Calculated minimum direct gaps of crystals that contain fluorine

The minimum direct gaps listed here for 10 crystals that contain fluorine are calculated values. We obtained them with LDA in GPAW 26.7.0. The structures used here are not relaxed with the same method. They were relaxed earlier with PBE+D3(BJ). Keep in mind that the mean atomic mass is fixed by the formula alone and is not a calculated result.

```
crystal     structure  mean atomic mass (u)  minimum direct gap (eV)
TiBr2F2          Cmmm                  49.1                     0.54
AgSbBr2F2      Pmn2_1                  71.2                     1.74
TiSnF8           Cmmm                  31.9                     3.63
CuSbBr2F2      Pmn2_1                  63.9                     0.91
SeF4       P2_12_12_1                  31.0                     4.06
CaGeF4         P4/nmm                  31.4                     4.08
Ca2SnPbF8        P4mm                  46.5                     3.27
SnPF             P3m1                  56.2                     0.78
TeF4       P2_12_12_1                  40.7                     3.82
CaCdF4         P4/nmm                  38.1                     2.66
```

The largest minimum direct gap here is that of CaGeF4, 4.08 eV, and the smallest is that of TiBr2F2, 0.54 eV. The mean atomic mass and the minimum direct gap mostly move in opposite directions: a higher mean atomic mass usually comes with a smaller minimum direct gap. AgSbBr2F2 and TiBr2F2 are an example where the tendency fails: the mean atomic mass of AgSbBr2F2 is higher (71.2 u against 49.1 u), and still its minimum direct gap, 1.74 eV, is larger than the 0.54 eV found for TiBr2F2. Of the crystals in the table, 3 contain bromine. Their minimum direct gap averages 1.06 eV, while the other crystals average 3.19 eV.